Change in volume per atom and substitution energy for a set of point defects in crystals that contain zirconium

The table below lists the change in volume per atom and substitution energy of 10 point defects in crystals that contain zirconium, calculated with rev-vdW-DF2 in VASP 6.6.1.

<table>
<tr><th>crystal</th><th>crystal structure</th><th>defect</th><th>change in volume (%)</th><th>substitution energy (eV)</th></tr>
<tr><td>ZrHf2Se3S3</td><td>P3m1</td><td>Br-doped, cell of 36 atoms</td><td>0.70</td><td>0.3</td></tr>
<tr><td>ZrHfSe4</td><td>P-3m1</td><td>Bi-doped, cell of 36 atoms</td><td>0.47</td><td>2.6</td></tr>
<tr><td>ZrMoS4</td><td>P-6m2</td><td>W-doped, cell of 24 atoms</td><td>0.05</td><td>0.2</td></tr>
<tr><td>ZrTiSeS3</td><td>P3m1</td><td>Cl-doped, cell of 24 atoms</td><td>-0.21</td><td>-0.4</td></tr>
<tr><td>ZrSnSe2S2</td><td>P3m1</td><td>Sb-doped, cell of 24 atoms</td><td>-0.46</td><td>2.8</td></tr>
<tr><td>ZrHfS4</td><td>P-3m1</td><td>As-doped, cell of 24 atoms</td><td>-0.60</td><td>2.7</td></tr>
<tr><td>Zr2HfS6</td><td>P-3m1</td><td>Ti-doped, cell of 36 atoms</td><td>-1.18</td><td>1.0</td></tr>
<tr><td>ZrHfTeSe3</td><td>P3m1</td><td>S-doped, cell of 24 atoms</td><td>-1.30</td><td>-1.3</td></tr>
<tr><td>ZrHf2Te2Se4</td><td>P3m1</td><td>P-doped, cell of 36 atoms</td><td>-1.45</td><td>1.6</td></tr>
<tr><td>Zr2TiSe6</td><td>C2/m</td><td>Ta-doped, cell of 27 atoms</td><td>-1.66</td><td>1.7</td></tr>
</table>

At the top of the change in volume per atom range sits Br-doped ZrHf2Se3S3 with 0.70 %. At the bottom is Ta-doped Zr2TiSe6 with -1.66 %. There is no evident trend linking substitution energy to change in volume per atom in the data below.